In the table below, 11 crystals that contain zirconium are listed together with their mean nearest-neighbour distance and density, which were calculated with TPSS using VASP.

<table>
<tr><th>crystal</th><th>structure</th><th>mean nearest-neighbour distance (Å)</th><th>density (g/cm³)</th></tr>
<tr><td>CaZrBi2</td><td>R-3m</td><td>3.063</td><td>7.62</td></tr>
<tr><td>ZrInCu2</td><td>Heusler</td><td>2.762</td><td>8.52</td></tr>
<tr><td>ZrC</td><td>NiAs type</td><td>2.354</td><td>6.58</td></tr>
<tr><td>ZrN</td><td>NiAs type</td><td>2.297</td><td>7.22</td></tr>
<tr><td>Zr2TiN3</td><td>P-3m1</td><td>2.227</td><td>6.69</td></tr>
<tr><td>ZrNbPb2O6</td><td>P4/mmm</td><td>2.223</td><td>8.20</td></tr>
<tr><td>ZrTa4W3C8</td><td>R3m</td><td>2.213</td><td>13.70</td></tr>
<tr><td>ZrN</td><td>P6_3/mmc</td><td>2.181</td><td>6.15</td></tr>
<tr><td>Sr2ZrTiO6</td><td>P4/mmm</td><td>2.160</td><td>5.13</td></tr>
<tr><td>K2ZrRuO6</td><td>Fm-3m</td><td>2.130</td><td>4.66</td></tr>
<tr><td>ZrHfTi6O16</td><td>Pmmm</td><td>1.976</td><td>5.04</td></tr>
</table>

Of the crystals listed, ZrTa4W3C8 has the highest density, at 13.70 g/cm³, and K2ZrRuO6 the lowest, at 4.66 g/cm³. Crystals with a higher density mostly have a larger mean nearest-neighbour distance as well. ZrTa4W3C8 and ZrC run against this tendency. Although ZrTa4W3C8 has the higher density (13.70 g/cm³, compared with 6.58 g/cm³ for ZrC), its mean nearest-neighbour distance of 2.213 Å is smaller than the 2.354 Å of ZrC.